## Formation energy, density and minimum direct gap of crystals of space group C222 that contain selenium

Below are the formation energy, density and minimum direct gap of 7 crystals of space group C222 that contain selenium. They were calculated with PBE. The program was VASP 6.6.1.

```
crystal       formation energy (eV/atom)  density (g/cm³)  minimum direct gap (eV)
Mg6Te4SeS                        -1.0026             3.43                    2.060
MgZnCd3Te4Se                     -0.5643             5.09                    0.875
Zn6Te4SeS                        -0.5285             5.23                    0.949
Cd6Te4SeS                        -0.4956             5.39                    0.473
ZnBeCd3Te4Se                     -0.4424             5.43                    0.869
ZnCd3HgTe4Se                     -0.4213             5.90                    0.235
ZnCd3PbTe4Se                     -0.4027             5.57                    0.749
```

The density ranges from 3.43 g/cm³ for Mg6Te4SeS to 5.90 g/cm³ for ZnCd3HgTe4Se. The table shows a tendency. The density mostly grows with the formation energy.

ZnCd3PbTe4Se and ZnCd3HgTe4Se go against this tendency. The formation energy of ZnCd3PbTe4Se is higher, at -0.4027 eV/atom against -0.4213 eV/atom. Yet its density is lower, at 5.57 g/cm³ against 5.90 g/cm³. 3 crystals in the table contain sulfur. Their mean density is 4.68 g/cm³. The mean for the other crystals is 5.50 g/cm³.

PBE tends to overestimate volumes slightly. The densities it gives are thus slightly low. A calculated result does not prove that a crystal can be made. Some of these crystals exist only on paper.